Data on crystals of space group P-43m: effective electron mass, formation energy and electronic permittivity

This table gives effective electron mass, formation energy and electronic permittivity for 7 crystals of space group P-43m. They were computed in the unnamed code at the PBEsol level.

| crystal | electron mass (mₑ) | formation energy (eV/atom) | electronic relative permittivity |
|---|---|---|---|
| Hg3PbS4 | 0.523 | -0.204 | 8.84 |
| TaCu3S4 | 1.236 | -0.632 | 6.47 |
| B4PN3 | 0.348 | -0.634 | 6.17 |
| ZrHf3O8 | 0.970 | -3.505 | 5.35 |
| K5Li3O4 | 0.444 | -1.059 | 3.29 |
| K7LiO4 | 0.406 | -1.054 | 3.24 |
| KLi7O4 | 0.601 | -1.561 | 3.15 |

Of all entries, Hg3PbS4 has the highest formation energy (-0.204 eV/atom) and ZrHf3O8 the lowest (-3.505 eV/atom). Across the table, the electronic permittivity tends to be higher in crystals whose formation energy is higher.

K7LiO4 and ZrHf3O8 go against this tendency. The formation energy of K7LiO4 is higher (-1.054 eV/atom against -3.505 eV/atom), yet its electronic permittivity is lower: 3.24 against 5.35. Averaged over the 4 crystals that contain oxygen, the formation energy is -1.795 eV/atom. For the rest it is -0.490 eV/atom.